# Calculated longitudinal speed of sound, volume per atom and elastic constant C11 of crystals of three elements

The longitudinal speed of sound, volume per atom and elastic constant C11 reported here for 11 crystals of three elements are calculated values. They were obtained with UPET 0.3.1, using PET-OMat-S.

| crystal | structure | longitudinal speed of sound (km/s) | volume per atom (Å³) | C11 (GPa) |
|---|---|---|---|---|
| In3Bi2P | P3m1 | 2.974 | 35.4 | 58.0 |
| NiPdBi2 | P-3m1 | 3.386 | 21.4 | 122.0 |
| ScCdSi | P-6m2 | 4.424 | 19.4 | 98.8 |
| LaCeCu4 | F-43m | 3.443 | 17.9 | 105.4 |
| Zr2Rh3Mo | R-3m | 5.442 | 17.0 | 297.0 |
| LiAlS2 | R-3m | 6.978 | 16.0 | 158.0 |
| CoPt2Si6 | P-3m1 | 5.073 | 15.1 | 203.4 |
| Fe3PdPt3 | R3 | 4.258 | 14.3 | 282.5 |
| Ga5AsN4 | R3m | 5.972 | 13.6 | 210.7 |
| NbVN | P3m1 | 6.951 | 12.3 | 381.8 |
| ZrTiN2 | P4/mmm | 8.308 | 11.0 | 425.9 |

Where the volume per atom is larger, the elastic constant C11 is mostly lower. An exception to this trend is Zr2Rh3Mo: its volume per atom is larger than that of CoPt2Si6 (17.0 Å³ vs 15.1 Å³), yet its elastic constant C11 is higher (297.0 GPa vs 203.4 GPa).